Calculated elastic constant C44 and formation energy of crystals that contain carbon

For 20 crystals that contain carbon, elastic constant C44 and formation energy were computed at the PET-OMAD-S level using UPET and are summarized in the table.

| crystal | structure | C44 (GPa) | formation energy (eV/atom) |
|---|---|---|---|
| Hf4CN2 | I-4m2 | 113.8 | -1.448 |
| ScTiCN | R3m | 172.5 | -1.388 |
| Hf2Ti2C3N | R3m | 189.4 | -1.219 |
| Zr8C7N | Fm-3m | 120.2 | -1.097 |
| Nb4CN3 | R-3m | 184.8 | -1.078 |
| ZrHf2BC2 | P3m1 | 164.0 | -0.788 |
| ZrTiC2 | P-6m2 | 188.8 | -0.772 |
| NaTi2PC | P4mm | 8.0 | -0.417 |
| ScB2C2 | P4/mbm | 64.4 | -0.415 |
| TiRuWC | P-6m2 | 47.7 | -0.377 |
| Ta3Al2Si2C3 | R3m | 86.0 | -0.347 |
| SrB2C2 | I4/mcm | 57.0 | -0.311 |
| SrHfB4C4 | P4/m | 84.1 | -0.239 |
| TaNb2V3C6 | P-6 | 104.3 | -0.062 |
| NbVC2 | P-6 | 99.7 | -0.053 |
| Ta2NbSi3C6 | P3m1 | 50.4 | 0.040 |
| Si9C | I-4m2 | 68.2 | 0.140 |
| ZnGeSeC | R3m | 44.1 | 0.188 |
| GePbC | P3m1 | 0.1 | 0.878 |
| Sb4C3 | R-3m | 20.8 | 1.170 |

Hf2Ti2C3N has the highest elastic constant C44 in the table (189.4 GPa), and GePbC has the lowest elastic constant C44 (0.1 GPa). Crystals with a higher formation energy tend to have a lower elastic constant C44. For NbVC2 and NaTi2PC the trend does not hold: NbVC2 has the higher formation energy (-0.053 eV/atom, -0.417 eV/atom for NaTi2PC), and its elastic constant C44 of 99.7 GPa is higher than the 8.0 GPa of NaTi2PC. For the subset of 5 crystals that contain nitrogen, the mean elastic constant C44 is 156.1 GPa. For the remaining crystals it is 72.5 GPa.